Point defects in crystals that contain arsenic compared by maximum shift of a host atom and outward shift of the neighbours

For 15 point defects in crystals that contain arsenic, the maximum shift of a host atom and outward shift of the neighbours were computed with r2SCAN, using VASP. The results are given in the table.

```json
[
  {"crystal": "AlInAs2", "crystal structure": "Pmn2_1", "defect": "Al vacancy, cell of 31 atoms", "max. shift of a host atom (Å)": 0.31, "mean outward shift of neighbours (Å)": -0.09},
  {"crystal": "AlInAsP", "crystal structure": "P3m1", "defect": "In-on-P antisite (next to 4 In), cell of 36 atoms", "max. shift of a host atom (Å)": 0.29, "mean outward shift of neighbours (Å)": 0.18},
  {"crystal": "Al5GaAs2P4", "crystal structure": "Cm", "defect": "As vacancy (next to 2 Al and 2 Ga), cell of 35 atoms", "max. shift of a host atom (Å)": 0.29, "mean outward shift of neighbours (Å)": -0.22},
  {"crystal": "AlAs", "crystal structure": "rock salt", "defect": "As vacancy, cell of 53 atoms", "max. shift of a host atom (Å)": 0.23, "mean outward shift of neighbours (Å)": 0.23},
  {"crystal": "In6Sb5As", "crystal structure": "P3m1", "defect": "Sb-on-In antisite (site 6 of 6), cell of 36 atoms", "max. shift of a host atom (Å)": 0.18, "mean outward shift of neighbours (Å)": 0.13},
  {"crystal": "Al3Ga5As8", "crystal structure": "Cm", "defect": "As-on-Ga antisite (site 1 of 5), cell of 32 atoms", "max. shift of a host atom (Å)": 0.15, "mean outward shift of neighbours (Å)": 0.13},
  {"crystal": "MgSiAs2", "crystal structure": "I-42d", "defect": "Si-on-Mg antisite, cell of 32 atoms", "max. shift of a host atom (Å)": 0.15, "mean outward shift of neighbours (Å)": -0.15},
  {"crystal": "PtSbAs", "crystal structure": "P2_13", "defect": "As-on-Pt antisite, cell of 48 atoms", "max. shift of a host atom (Å)": 0.12, "mean outward shift of neighbours (Å)": 0.11},
  {"crystal": "Al5InSb3As3", "crystal structure": "P3m1", "defect": "Al-on-Sb antisite (site 1 of 3), cell of 36 atoms", "max. shift of a host atom (Å)": 0.11, "mean outward shift of neighbours (Å)": -0.06},
  {"crystal": "Nb2AsP", "crystal structure": "Cm", "defect": "Nb vacancy (site 4 of 4), cell of 23 atoms", "max. shift of a host atom (Å)": 0.11, "mean outward shift of neighbours (Å)": -0.02},
  {"crystal": "Ga2In4As3P3", "crystal structure": "Cm", "defect": "Ga-on-As antisite (next to 3 Ga and 1 In), cell of 24 atoms", "max. shift of a host atom (Å)": 0.08, "mean outward shift of neighbours (Å)": 0.01},
  {"crystal": "AlGa2Sb2As", "crystal structure": "P3m1", "defect": "Al-on-As antisite, cell of 24 atoms", "max. shift of a host atom (Å)": 0.07, "mean outward shift of neighbours (Å)": 0.00},
  {"crystal": "Ga2In2AsP3", "crystal structure": "R3m", "defect": "As-on-P antisite (next to 4 Ga), cell of 32 atoms", "max. shift of a host atom (Å)": 0.06, "mean outward shift of neighbours (Å)": 0.05},
  {"crystal": "Al2Ga6AsP7", "crystal structure": "P3m1", "defect": "P-on-Ga antisite (site 2 of 6), cell of 48 atoms", "max. shift of a host atom (Å)": 0.05, "mean outward shift of neighbours (Å)": 0.05},
  {"crystal": "SnAs", "crystal structure": "rock salt", "defect": "As vacancy, cell of 31 atoms", "max. shift of a host atom (Å)": 0.04, "mean outward shift of neighbours (Å)": 0.04}
]
```

The As vacancy in AlAs has the largest outward shift of the neighbours in the table (0.23 Å), and the As vacancy in Al5GaAs2P4 the smallest (-0.22 Å). In this table there is no clear relation between the maximum shift of a host atom and the outward shift of the neighbours.